Table of band gaps for crystals that contain caesium

Band gaps of 20 crystals that contain caesium, from PBE calculations in PySCF 2.15.1. Mean atomic mass follows from the formula, not from the calculations.

| crystal | mean atomic mass (u) | band gap (eV) |
|---|---|---|
| CsTlI2 (P-3m1) | 147.77 | 2.868 |
| CsPbI3 (Pnma) | 144.16 | 2.491 |
| Cs4NbBiI12 (R-3m) | 130.91 | 0.259 |
| Cs3Sb2I9 (P-3m1) | 127.45 | 1.599 |
| Cs2Pb2I3Cl3 (Pmm2) | 116.73 | 1.839 |
| CsPbBr3 (Pnma) | 115.96 | 2.929 |
| Cs2SnI4Cl2 (I4/mmm) | 107.00 | 0.543 |
| CsBr (rock salt) | 106.41 | 4.221 |
| CsSnBr3 (cubic perovskite) | 98.27 | 0.615 |
| Cs2BrCl (P4/mmm) | 95.29 | 4.442 |
| Cs2BrF (P4/mmm) | 91.18 | 4.310 |
| CsPbCl3 (Amm2) | 89.29 | 2.271 |
| Cs2HBr (P4/mmm) | 86.68 | 2.906 |
| CsCaBr3 (cubic perovskite) | 82.54 | 4.306 |
| Cs2BaPbCl6 (P4/mmm) | 82.30 | 2.740 |
| Cs4NbBiBr4Cl8 (C2/m) | 79.82 | 0.486 |
| Cs2InAuCl6 (Pmn2_1) | 79.03 | 0.927 |
| Cs2SnICl5 (I4mm) | 76.52 | 1.611 |
| Cs2Ge2Br3Cl3 (P-4m2) | 75.71 | 0.892 |
| Cs2MoCl6 (Fm-3m) | 63.83 | 0.000 |

Here, knowing mean atomic mass says little about band gap. Despite close mean atomic mass values of 107.00 u and 106.41 u, Cs2SnI4Cl2 and CsBr differ clearly in band gap: 0.543 eV and 4.221 eV.